For 8 crystals of space group P2/m that contain fluorine, the lattice parameter a, lattice parameter b and band gap were calculated with PBE, using VASP. The results are gathered in the table below.

```
crystal	a (Å)	b (Å)	band gap (eV)
LaLuF6	4.4849	4.050	6.46
LaScF6	4.4365	4.012	4.80
BaSnF6	4.6235	3.809	1.00
NaLiSc2F8	6.4134	3.760	5.96
BaTiF6	4.5954	3.652	1.43
BaSiF6	4.6307	3.556	1.83
ZnCo3F8	4.7362	3.222	0.51
Li6BrF5	6.1598	3.047	3.19
```

Among the crystals in the table, NaLiSc2F8 has the largest lattice parameter a (6.4134 Å), and LaScF6 has the smallest lattice parameter a (4.4365 Å). There is a tendency in the table for the lattice parameter a to be smaller where the lattice parameter b is larger. NaLiSc2F8 and BaSiF6 are one example that goes against this tendency. NaLiSc2F8 has the larger lattice parameter b (3.760 Å against 3.556 Å), but its lattice parameter a is larger: 6.4134 Å against 4.6307 Å.